### Crystals that contain gold: calculated maximum zone-centre phonon frequency without LO shift and Young's modulus

The maximum zone-centre phonon frequency without LO shift and Young's modulus of 15 crystals that contain gold have been calculated with EAM, using LAMMPS 22 Jul 2025. The results are collected in the following table. It should be kept in mind that the mean atomic mass is given by the formula alone.

| crystal | structure | max. phonon at Γ, no LO shift (cm⁻¹) | Young's modulus (GPa) | mean atomic mass (u) |
|---|---|---|---|---|
| Co5Ag6Au | P3m1 | 275.63 | 123.09 | 94.9 |
| CoCuAu2Pd2 | Pm | 219.26 | 120.53 | 121.5 |
| FeCo2Au4 | R-3m | 213.34 | 121.36 | 137.4 |
| Cu2AgAu | P4/mmm | 208.80 | 78.67 | 108.0 |
| Cu2AgAu | I4/mmm | 208.49 | 80.74 | 108.0 |
| AuPd4 | R-3m | 202.07 | 118.23 | 124.5 |
| NiAu2Pd | P4/mmm | 198.57 | 109.27 | 139.8 |
| FeAuPt2 | P4/mmm | 196.57 | 179.56 | 160.7 |
| AuPd3 | Cu3Au type | 189.73 | 115.77 | 129.1 |
| AgAu3Pd2 | C2/m | 167.35 | 100.68 | 151.9 |
| AuPt7 | Fm-3m | 159.28 | 147.56 | 195.3 |
| ZrAu7Pt | Imm2 | 156.09 | 57.42 | 185.0 |
| Ag2Au7 | P-31m | 149.88 | 86.31 | 177.2 |
| AgAu4 | C2/m | 145.31 | 85.28 | 179.2 |
| Au7Pd | Cmmm | 142.72 | 85.98 | 185.7 |

- Where the maximum zone-centre phonon frequency without LO shift is higher, the mean atomic mass is mostly lower.
- One exception is given by AuPt7, whose maximum zone-centre phonon frequency without LO shift (159.28 cm⁻¹) is higher than that of AgAu4 (145.31 cm⁻¹) while its mean atomic mass (195.3 u) is higher than that of AgAu4 (179.2 u).
- The lowest maximum zone-centre phonon frequency without LO shift was calculated for Au7Pd and the highest for Co5Ag6Au, with values of 142.72 cm⁻¹ and 275.63 cm⁻¹ respectively.
- A mean maximum zone-centre phonon frequency without LO shift of 236.08 cm⁻¹ is found for the 3 crystals that contain cobalt, compared with 177.07 cm⁻¹ for the rest.